All density, volume per atom and c-axis lattice thermal conductivity at 300 K values for the 9 crystals of space group I4/mmm below were calculated in VASP 6.6.1 at the PBEsol level.

```
crystal     density (g/cm³)  volume per atom (Å³)  c-axis lattice thermal conductivity at 300 K (W/(m K))
K2MgF4                  2.9                14.708                                                    2.00
Zr2N2O                  4.3                17.561                                                   15.22
Mg4ZnO5                 4.3                 9.422                                                   15.34
Rb2HgO2                 5.6                24.085                                                    2.54
Li2CN2                  1.5                11.649                                                   13.06
Mg8Se5S3                3.7                19.151                                                    6.05
MgPb2TeSe2              7.3                27.490                                                    1.13
Sr2HgN2                 6.7                19.882                                                    9.29
K2HgO2                  4.9                21.125                                                    3.41
```

The c-axis lattice thermal conductivity at 300 K ranges from 1.13 W/(m K) for MgPb2TeSe2 up to 15.34 W/(m K) for Mg4ZnO5. There is a general tendency for the c-axis lattice thermal conductivity at 300 K to be lower in crystals whose volume per atom is larger. This is not without exceptions. Sr2HgN2, whose volume per atom of 19.882 Å³ is larger than that of K2MgF4 (14.708 Å³), has a c-axis lattice thermal conductivity at 300 K of 9.29 W/(m K), which is higher than the 2.00 W/(m K) of K2MgF4.